# Films with (110) faces and their electron affinity and band gap

Listed here are 9 films with (110) faces with their electron affinity and band gap, calculated with optB88-vdW in CP2K. The structures used here had been relaxed with PBE.

| crystal | crystal structure | film | electron affinity (eV) | band gap (eV) |
|---|---|---|---|---|
| SiC(110) | zinc blende | 10.9 Å, H-capped | 3.3 | 2.079 |
| BaSrO2(110) | P4/mmm | 10.9 Å | 1.5 | 1.887 |
| NaS2(110) | I-42d | 10.3 Å | 3.6 | 1.759 |
| In2Ge2O7(110) | C2/m | 10.6 Å | 6.3 | 1.453 |
| GaAs(110) | zinc blende | 4.1 Å | 3.9 | 1.395 |
| K3GaP2(110) | C2/c | 14.6 Å | 2.6 | 0.996 |
| Li3Sb(110) | Fm-3m | 9.3 Å | 3.0 | 0.946 |
| ScN(110) | rock salt | 9.6 Å | 3.2 | 0.544 |
| GeSn(110) | zinc blende | 11.0 Å, H-capped | 4.4 | 0.328 |

SiC(110) has the largest band gap, at 2.079 eV, and GeSn(110) the smallest, at 0.328 eV. We find no clear link between the electron affinity and the band gap here.